We calculated the longitudinal speed of sound and bulk modulus of 11 crystals of three elements with LDA, using the unnamed code. The table collects the results.

```
crystal         structure  longitudinal speed of sound (km/s)  bulk modulus (GPa)
MnZn3S4             Pm-3m                                 5.7                 100
MnGaCo2           Heusler                                 6.3                 243
Ta2NbN3               R32                                 7.4                 372
AlInO3   cubic perovskite                                 7.2                 208
Al2CoCu              Cmmm                                 6.8                 145
Zn2TeSe             P-4m2                                 4.2                  63
Ti2AlMo           Heusler                                 6.2                 169
Na2BrCl              R-3m                                 4.1                  29
ZnCdO2               P3m1                                 5.0                 130
WMoO4                Cmmm                                 7.7                 318
LiCrO2               C2/m                                 7.5                 147
```

The bulk modulus ranges from 29 GPa for Na2BrCl up to 372 GPa for Ta2NbN3. Crystals with a higher longitudinal speed of sound mostly have a higher bulk modulus too. LiCrO2 and MnGaCo2 go against this. LiCrO2 has the higher longitudinal speed of sound, 7.5 km/s to 6.3 km/s, while its bulk modulus of 147 GPa is lower than the 243 GPa of MnGaCo2. Another pair that does not fit is Al2CoCu and Ti2AlMo. With 6.8 km/s against 6.2 km/s, Al2CoCu has the higher longitudinal speed of sound. Its bulk modulus, however, is lower: 145 GPa for Al2CoCu against 169 GPa for Ti2AlMo.